## Calculation record: density and mean nearest-neighbour distance of crystals of space group P-43m

The following table holds the density and mean nearest-neighbour distance of 16 crystals of space group P-43m. The values come from calculations in the unnamed plane-wave code with PBEsol. The mean atomic mass is taken from the formula, not calculated.

| crystal | mean atomic mass (u) | density (g/cm³) | mean nearest-neighbour distance (Å) |
|---|---|---|---|
| SnC7 | 25.3 | 5.286 | 1.7046 |
| Si4GeC3 | 27.6 | 3.643 | 1.9907 |
| Si4Ge3C | 42.8 | 3.964 | 2.1423 |
| AlIn3P4 | 61.9 | 4.281 | 2.4445 |
| Al3InAs4 | 61.9 | 4.280 | 2.4836 |
| ZnBe3Te4 | 75.4 | 5.337 | 2.4635 |
| In4SbP3 | 84.2 | 5.078 | 2.5968 |
| Zn3BeTe4 | 89.4 | 5.636 | 2.5201 |
| Sn7C | 105.4 | 5.970 | 2.4885 |
| Ga4BiSb3 | 106.6 | 6.045 | 2.6633 |
| In4Sb3P | 106.9 | 5.525 | 2.6822 |
| In4BiAs3 | 111.6 | 6.087 | 2.6863 |
| Ga4Bi3Sb | 128.4 | 6.903 | 2.6962 |
| Cd3HgTe4 | 131.0 | 6.356 | 2.8107 |
| In4Bi3As | 145.1 | 6.828 | 2.7704 |
| CdHg3Te4 | 153.1 | 7.384 | 2.8147 |

CdHg3Te4 shows the largest mean nearest-neighbour distance in the table, 2.8147 Å. The smallest mean nearest-neighbour distance, 1.7046 Å, belongs to SnC7. The mean nearest-neighbour distance and the mean atomic mass tend to rise together: where the mean nearest-neighbour distance is larger, the mean atomic mass is mostly higher as well. The tendency does not hold for In4SbP3 compared with Sn7C. Although the mean nearest-neighbour distance of In4SbP3 is larger, at 2.5968 Å against 2.4885 Å, its mean atomic mass of 84.2 u is lower than the 105.4 u of Sn7C.